# Computed layer spacing, mean nearest-neighbour distance and interlayer binding energy for sheets that contain sulfur

For 10 sheets that contain sulfur, the layer spacing, mean nearest-neighbour distance and interlayer binding energy were calculated with PBE+D3(BJ) using VASP. The results are tabulated below.

| crystal | form | layer spacing (Å) | mean nearest-neighbour distance (Å) | binding energy of the two layers (J/m²) |
|---|---|---|---|---|
| ZnIn2S4 | parallel, S over S | 12.994 | 2.434 | 0.33 |
| GaInS2 | turned 180°, S over S | 8.584 | 2.443 | 0.19 |
| GaS | turned 180°, S over Ga | 7.727 | 2.342 | 0.29 |
| MoSeS | turned 180°, S over Se | 6.794 | 2.446 | 0.35 |
| GeSeS | parallel, S over Se | 6.560 | 2.478 | 0.22 |
| TaTeS | turned 180°, S over S | 6.344 | 2.577 | 0.61 |
| TiS2 | parallel, S over S | 6.135 | 2.411 | 0.34 |
| TaS2 | turned 180°, S over a hollow | 5.884 | 2.468 | 0.55 |
| NbS2 | turned 180°, S over a hollow | 5.811 | 2.466 | 0.57 |
| VS2 | parallel, S over a deeper S | 5.634 | 2.332 | 0.60 |

In general, the layer spacing was smaller where the interlayer binding energy was higher. ZnIn2S4 and GeSeS went against this tendency. ZnIn2S4 had the higher interlayer binding energy (0.33 J/m² against 0.22 J/m²), yet its layer spacing (12.994 Å) was larger than that of GeSeS (6.560 Å). Likewise, TaTeS showed the higher interlayer binding energy (0.61 J/m², compared with 0.55 J/m² for TaS2), while its layer spacing was larger (6.344 Å, compared with 5.884 Å). The layer spacing was largest for ZnIn2S4, with 12.994 Å, and smallest for VS2, with 5.634 Å.